Exercise: comparing Fermi velocity, volume per atom and lattice parameter c across crystals of space group R3m

The table below lists the Fermi velocity, volume per atom and lattice parameter c of 6 crystals of space group R3m, all calculated with PBEsol in the unnamed plane-wave code.

| crystal | mean Fermi velocity (×10⁵ m/s) | volume per atom (Å³) | c (Å) |
|---|---|---|---|
| Si3C | 7.6 | 14.28 | 17.88 |
| NbSiC2 | 3.3 | 12.14 | 16.59 |
| WSiC2 | 3.4 | 11.51 | 16.74 |
| MoSiC2 | 3.1 | 11.47 | 16.65 |
| VSiC2 | 2.5 | 10.81 | 15.76 |
| TiN | 2.8 | 9.40 | 15.25 |

The Fermi velocity ranges from 2.5 ×10⁵ m/s for VSiC2 up to 7.6 ×10⁵ m/s for Si3C. On the whole, a larger lattice parameter c goes with a higher Fermi velocity in this table. Not every pair follows this. Although MoSiC2 has a larger lattice parameter c than NbSiC2 (16.65 Å against 16.59 Å), its Fermi velocity is lower (3.1 ×10⁵ m/s against 3.3 ×10⁵ m/s).